Using PBE+D3(BJ) in GPAW, I worked out the maximum atomic spin moment and gap between filled and empty levels for 14 point defects in crystals that contain silicon, and these calculated values make up the table below. All structures had first been relaxed with PBEsol, and these relaxed structures were then used for the calculations.

| crystal | crystal structure | defect | max. spin moment of an atom (μB) | gap between filled and empty levels (eV) |
|---|---|---|---|---|
| Si2GeN4 | Pm | C-doped, cell of 28 atoms | 0.23 | 0.46 |
| Si3N4 | P6_3/m | 12.5% C | 0.22 | 0.11 |
| Li2SiO3 | Cmc2_1 | In-doped, cell of 36 atoms | 0.16 | 0.04 |
| Ge2SiN4 | P2_1/m | Ge vacancy (site 2 of 2), cell of 27 atoms | 0.33 | 0.00 |
| Si3Ge3N8 | P-6 | N vacancy (next to 3 Ge), cell of 27 atoms | 0.08 | 0.00 |
| SiGeO4 | P-42_1m | 12.5% N | 0.29 | 0.30 |
| Si2GeO6 | C2 | 12.5% B | 0.15 | 0.14 |
| SiGeN2O | Cm | P-doped, cell of 30 atoms | 0.29 | 0.99 |
| SiO2 | Ima2 | 6.25% N | 0.29 | 0.77 |
| SiGe5N8 | Pm | Ge vacancy (site 5 of 5), cell of 27 atoms | 0.37 | 0.00 |
| Si3SnO8 | C2 | Al-doped, cell of 24 atoms | 0.10 | 0.00 |
| SnSiO4 | Cmmm | Si vacancy, +0.8% biaxial strain in the (001) plane, cell of 23 atoms | 0.36 | 0.00 |
| Si3GeO8 | C2/m | 12.5% N | 0.29 | 0.29 |
| ZnSiO3 | R32 | Si vacancy, cell of 39 atoms | 0.16 | 0.00 |

Knowing the gap between filled and empty levels of a crystal in this table does not say much about its maximum atomic spin moment.